## A table of Young's modulus and formation energy for crystals that contain germanium

The following table gives 13 crystals that contain germanium together with their Young's modulus and formation energy, as obtained from PBE calculations run in VASP.

```
crystal              Young's modulus (GPa)  formation energy (eV/atom)
In2SiGeO7 (Cm)                         134                      −1.932
ZrGe2SnO6 (P4/mmm)                     178                      −1.548
Ti3Pt3SiGe2 (I-4m2)                    165                      −0.894
AlRu4Ge3 (Im-3m)                       209                      −0.350
Li3Ge (Fm-3m)                           57                      −0.335
TiTaGe2 (Amm2)                         114                      −0.288
NiGe (NiAs type)                       128                      −0.275
GeSn2Te2Se (P3m1)                       49                      −0.257
Si7GeC8 (P3m1)                         420                      −0.184
Si5Ge (P3m1)                           147                       0.011
SiGe2 (Cmcm)                           122                       0.032
Ta4GeC3 (P-43m)                         43                       0.103
SiGe2C3 (Cm)                           320                       0.436
```

There is no obvious tendency connecting formation energy and Young's modulus in this table, so one cannot be used to guess the other.